**Worked example: formation energy, Young's modulus and bulk modulus of crystals of four elements**

For this exercise we take 11 crystals of four elements and tabulate their formation energy, Young's modulus and bulk modulus, values that were calculated with PET-OMat-S using UPET.

| crystal | formation energy (eV/atom) | Young's modulus (GPa) | bulk modulus (GPa) |
|---|---|---|---|
| Co2NiCuPt2 (Pmm2) | −0.0593 | 217.96 | 189 |
| Sc2GaInN4 (Cmmm) | −0.8643 | 286.52 | 177 |
| Zr2PtSnS8 (C2/c) | −0.8954 | 51.36 | 35 |
| CoPtRuSi6 (P-3m1) | −0.3990 | 104.42 | 157 |
| CoNi2Si2Ge (Pm) | −0.3524 | 163.28 | 167 |
| TaNbSb2As2 (Cm) | −0.2780 | 166.48 | 105 |
| ZrTa2Co8Ir (Cm) | −0.2704 | 287.24 | 212 |
| NiPtIr2Si4 (Amm2) | −0.5304 | 188.80 | 200 |
| Fe3CoCuPd (Amm2) | 0.0411 | 165.74 | 145 |
| Ti4MoCN4 (R3m) | −1.3660 | 370.05 | 273 |
| MnFeNiPd (Ama2) | −0.0252 | 70.29 | 150 |

If we compare the bulk modulus with the formation energy, no clear pattern emerges from these crystals.

Calculations of this kind do not show whether all of these crystals can actually be made, and some of them exist only on paper.